# Volume per atom and band gap of crystals that contain oxygen

Below are the volume per atom and band gap of 14 crystals that contain oxygen. We calculated them with r2SCAN+rVV10, using the unnamed code. The mean atomic mass is not a calculated result. It follows directly from the formula.

| crystal | structure | mean atomic mass (u) | volume per atom (Å³) | band gap (eV) |
|---|---|---|---|---|
| Pb2SO | Pmc2_1 | 115.61 | 24.0 | 1.229 |
| ZrHfO4 | Pmmn | 55.62 | 11.1 | 4.775 |
| Ba2CaWO6 | I4/m | 59.46 | 14.7 | 3.337 |
| CaZr2PbO6 | Cmmm | 52.57 | 13.6 | 3.352 |
| Li2BiSbO6 | R3 | 44.06 | 11.6 | 2.307 |
| HfNbO4 | Pmmn | 55.90 | 10.7 | 0.000 |
| ScZnInO4 | R3m | 41.31 | 12.5 | 2.298 |
| Mg2NiO3 | Immm | 25.88 | 9.1 | 3.022 |
| BeSO4 | F-43m | 17.51 | 14.7 | 6.574 |
| HfPbO3 | cubic perovskite | 86.74 | 14.0 | 2.874 |
| SrZr2PbO6 | Pmm2 | 57.33 | 14.4 | 3.875 |
| V2RuWO10 | Pmn2_1 | 39.06 | 15.3 | 0.000 |
| ZrSi3O8 | P3m1 | 25.29 | 19.7 | 4.856 |
| Si3CO8 | P3m1 | 18.69 | 15.0 | 5.698 |

These crystals show no clear relation between volume per atom and band gap. The volume per atom ranges from 9.1 Å³ for Mg2NiO3 to 24.0 Å³ for Pb2SO. Not all of these crystals are known to be makeable. Some exist only on paper, and these calculations do not settle the matter.